The table below holds the change in volume per atom and distance to the site's neighbours of 11 point defects in crystals that contain nitrogen. All values were calculated with SevenNet-0 in SevenNet.

```
crystal    crystal structure                                                             defect  change in volume (%)  mean distance to neighbours (Å)
La2PN                   R-3m  O-doped, +1% biaxial strain in the (0001) plane, cell of 28 atoms                -0.125                            2.786
Li5GaTeN2             P4/mmm                                         As-doped, cell of 36 atoms                -2.825                            2.785
Sn3N4                   P31c                                          S-doped, cell of 28 atoms                 3.111                            2.473
TaNb2N3                 Amm2                                                            6.67% S                 2.634                            2.393
Hf2CN                   R-3m                                          O-doped, cell of 28 atoms                -0.342                            2.364
TaRuN                 P4/nmm                                          O-doped, cell of 24 atoms                 0.598                            2.300
ScInN2                  R-3m                                         Ga-doped, cell of 32 atoms                -1.519                            2.257
Ta6C2N                  P312                                          B-doped, cell of 27 atoms                 0.800                            2.253
YSc5N6                 P-3m1                                         Al-doped, cell of 36 atoms                -1.439                            2.186
RbScCdN2               P-4m2                                                             25% Ti                 2.390                            2.034
YScAl4N6                  Cm                                                            5.56% C                 0.522                            1.955
```

The change in volume per atom does not follow the distance to the site's neighbours in any clear way here. At the extremes of distance to the site's neighbours stand O-doped La2PN with 2.786 Å and YScAl4N6 with 5.56% C with 1.955 Å.